The table lists the elastic constant C33, transverse speed of sound and formation energy of 7 crystals of two elements, all calculated with PET-MAD-S 1.6 in UPET.

| crystal | C33 (GPa) | transverse speed of sound (km/s) | formation energy (eV/atom) |
|---|---|---|---|
| ReW7 (P-4m2) | 559.37 | 2.57 | 0.10 |
| SiGe (P-6m2) | 175.43 | 3.55 | 0.02 |
| Zr5As4 (P6_3/mcm) | 157.92 | 2.89 | -1.15 |
| GaSb (wurtzite) | 111.52 | 2.40 | -0.23 |
| NbAu3 (P4/mmm) | 163.89 | 1.55 | -0.11 |
| Al3Mo4 (P6/mmm) | 448.99 | 4.11 | -0.13 |
| Sn3N4 (P6_3/m) | 257.89 | 2.37 | 0.20 |

- The elastic constant C33 tended to follow the formation energy. Crystals whose formation energy was higher generally showed a higher elastic constant C33.
- SiGe and Al3Mo4 went against this. With a formation energy of 0.02 eV/atom, SiGe exceeded Al3Mo4, at -0.13 eV/atom, yet the elastic constant C33 of SiGe was 175.43 GPa and thus lower than the 448.99 GPa of Al3Mo4.
- The calculated formation energy was highest for Sn3N4 (0.20 eV/atom) and lowest for Zr5As4 (-1.15 eV/atom).